**Volume per atom and density of crystals of space group Amm2 that contain nitrogen**

Using UPET with PET-OMat-S, we calculated the volume per atom and density for 9 crystals of space group Amm2 that contain nitrogen. The table shows what came out.

\begin{tabular}{lrr}
\hline
crystal & volume per atom (Å³) & density (g/cm³) \\
\hline
Hf3MoN2 & 14.625 & 12.479 \\
SiPN3 & 11.025 & 3.045 \\
ScB3N4 & 8.237 & 3.362 \\
Ti3SiN2 & 13.692 & 4.037 \\
ZrHf2Ti3C2N4 & 11.090 & 8.383 \\
GePN3 & 12.076 & 4.005 \\
Zr2HfTiN2 & 15.090 & 8.011 \\
SnPN3 & 14.065 & 4.527 \\
Al2GaInAsN3 & 14.825 & 4.977 \\
\hline
\end{tabular}

Hf3MoN2 has the highest density here, 12.479 g/cm³, while SiPN3 has the lowest density, 3.045 g/cm³. On the whole, the density goes up with the volume per atom: where the volume per atom is larger, the density tends to be higher too. Not every pair fits. SnPN3 has a volume per atom of 14.065 Å³ and ZrHf2Ti3C2N4 one of 11.090 Å³, so the volume per atom of SnPN3 is larger, but the density of SnPN3 is lower: 4.527 g/cm³, compared with 8.383 g/cm³ for ZrHf2Ti3C2N4. A similar exception appears for Zr2HfTiN2 and Hf3MoN2. Here the volume per atom of Zr2HfTiN2 is larger, 15.090 Å³ against 14.625 Å³ for Hf3MoN2, but the density of Zr2HfTiN2 is lower: 8.011 g/cm³ compared with 12.479 g/cm³. The density follows directly from two numbers, the mean atomic mass and the volume per atom: it is the first divided by the second. Taking the mass in u and the volume in Å³, a factor of 1.6605 turns this into g/cm³. A similar volume per atom does not mean a similar density: Hf3MoN2 has 14.625 Å³ and Al2GaInAsN3 has 14.825 Å³, but their densities are 12.479 g/cm³ and 4.977 g/cm³.